Table 1 lists the band gap and effective hole mass of 6 crystals that contain tin, calculated at the PBE level with FLEUR. The crystal structures used here had previously been relaxed with LDA. Mean atomic masses were taken from the formulas and are not results of the calculations.

| crystal | structure | mean atomic mass (u) | band gap (eV) | hole mass (mₑ) |
|---|---|---|---|---|
| HfPdSn | half-Heusler | 135 | 0.4 | 0.51 |
| ZrTiSn2S2O4 | I4mm | 50 | 0.5 | 0.36 |
| HfPtSn | half-Heusler | 164 | 1.0 | 0.41 |
| HfNiSn | half-Heusler | 119 | 0.4 | 0.56 |
| Hf2AgIrSn2 | R3m | 149 | 0.8 | 0.42 |
| Zr2GeSnO8 | Immm | 42 | 2.0 | 1.66 |

In the present data, band gap and effective hole mass vary largely independently of each other. It should be kept in mind that calculations of this kind say nothing about whether all of these crystals can be made. Several exist only on paper.